### Exercise: comparing volume per atom and formation energy across crystals of space group Pm

The table below lists the volume per atom and formation energy of 11 crystals of space group Pm, all calculated with LDA in VASP.

| crystal | volume per atom (Å³) | formation energy (eV/atom) |
|---|---|---|
| Hf2CoPtSi4 | 14.96 | −0.56 |
| Si2Ge4SnPb | 25.13 | 0.17 |
| ScBiSb2Te6 | 30.79 | −0.41 |
| Co2NiPdGe4 | 13.33 | −0.38 |
| SiGePb2O8 | 10.98 | −1.75 |
| BaCaTi2O6 | 11.81 | −3.52 |
| GaSb7As8 | 23.88 | 0.00 |
| TiPdPt2Si4 | 14.74 | −0.65 |
| La3YO6 | 14.91 | −3.83 |
| AlIn5Sb6 | 32.88 | −0.08 |
| Ta3VSe10 | 26.19 | −0.35 |

Looking down the volume per atom column, the largest value belongs to AlIn5Sb6 (32.88 Å³) and the smallest to SiGePb2O8 (10.98 Å³). If we order the crystals by volume per atom, the formation energy mostly increases along the list as well. Check ScBiSb2Te6 and GaSb7As8 for yourself. ScBiSb2Te6 has the larger volume per atom (30.79 Å³, against 23.88 Å³ for GaSb7As8), yet its formation energy (−0.41 eV/atom) is lower than that of GaSb7As8 (0.00 eV/atom). Of the crystals in the table, 3 contain antimony. Their mean volume per atom is 29.18 Å³, compared with 16.51 Å³ for all the others.